## Computed maximum gap near the Fermi level and maximum atomic spin moment for point defects in crystals that contain nitrogen

Each row is one of 11 point defects in crystals that contain nitrogen, with its maximum gap near the Fermi level and maximum atomic spin moment as calculated with PBE in CP2K 2026.2. For the structures, we used ones already relaxed with LDA, a separate method from the one used here.

```
crystal    crystal structure                                               defect  max. gap near the Fermi level (eV)  max. spin moment of an atom (μB)
Mg2SiGeN4                 Pc            N vacancy (site 4 of 4), cell of 31 atoms                                1.93                             0.413
NaCNO                    R3m                           Hg-doped, cell of 32 atoms                                2.08                             0.693
H4NF                  P6_3mc                                                25% O                                5.09                             0.813
Ga2InN3                 P3m1                           Fe-doped, cell of 24 atoms                                0.24                             3.930
MgGeN2                Pna2_1                            C-doped, cell of 32 atoms                                1.87                             0.761
Si5GeN8                   Pm            N vacancy (site 2 of 8), cell of 27 atoms                                1.10                             0.384
Si3Ge3N8                  C2                            B-doped, cell of 28 atoms                                3.11                             0.164
MgSiN2                Pna2_1                            C-doped, cell of 32 atoms                                3.16                             0.675
AlN                 wurtzite                          N vacancy, cell of 35 atoms                                2.80                             0.268
Si3N4                 P6_3/m                            C-doped, cell of 28 atoms                                2.53                             0.773
TiSiN2O                 P2_1  N vacancy (next to 1 Si and 2 Ti), cell of 29 atoms                                1.63                             0.557
```

As for maximum atomic spin moment and maximum gap near the Fermi level, I can't see a clear link between them in these numbers. Of all the crystals here, Fe-doped Ga2InN3 gives the largest maximum atomic spin moment, 3.930 μB, and B-doped Si3Ge3N8 the smallest maximum atomic spin moment, 0.164 μB.